Carbon-doped crystals that contain phosphorus: distance to the site's neighbours and substitution energy

This entry records distance to the site's neighbours and substitution energy for 11 carbon-doped crystals that contain phosphorus. None of the values are measured: each comes from a PBE calculation in the unnamed code.

```
crystal,crystal structure,defect,mean distance to neighbours (Å),substitution energy (eV)
AlGa2PN2,P3m1,"C-doped, cell of 36 atoms",1.9965,0.81
Ga3As2P,P3m1,"C-doped, +0.5% biaxial strain in the (0001) plane, cell of 24 atoms",2.0974,3.07
Al2Ga2AsPN2,P2,"C-doped, cell of 32 atoms",1.9897,1.51
Ga2AsP,C2,"C-doped, cell of 36 atoms",2.0540,2.70
TiZn3AgP4,P-43m,"C-doped, cell of 36 atoms",2.1097,2.74
HfTiSbP,P6_3mc,"C-doped, cell of 32 atoms",2.2856,1.45
SiP,–,"C-doped, sheet, cell of 36 atoms",1.8506,1.68
AlGa2AsP2,P3m1,"C-doped, cell of 24 atoms",2.0358,2.30
La2PN,R-3m,"C-doped, +1% biaxial strain in the (0001) plane, cell of 28 atoms",2.7847,3.07
TiPN3,Amm2,"C-doped, cell of 30 atoms",1.7087,3.38
TaWMoP3,P3m1,"C-doped, cell of 24 atoms",2.3669,1.73
```

For substitution energy, the extremes are C-doped TiPN3 at 3.38 eV and C-doped AlGa2PN2 at 0.81 eV, the former being the highest and the latter the lowest in the set. In this table there is no clear relation between distance to the site's neighbours and substitution energy. The 3 crystals that contain aluminium have a mean substitution energy of 1.54 eV, against 2.48 eV for the others. Nearly matching distance to the site's neighbours values, 1.9965 Å for C-doped AlGa2PN2 and 2.0358 Å for C-doped AlGa2AsP2, sit alongside a clear difference in substitution energy, 0.81 eV against 2.30 eV. All defects are taken as neutral. Defect energies refer to exchange of atoms with the pure elements.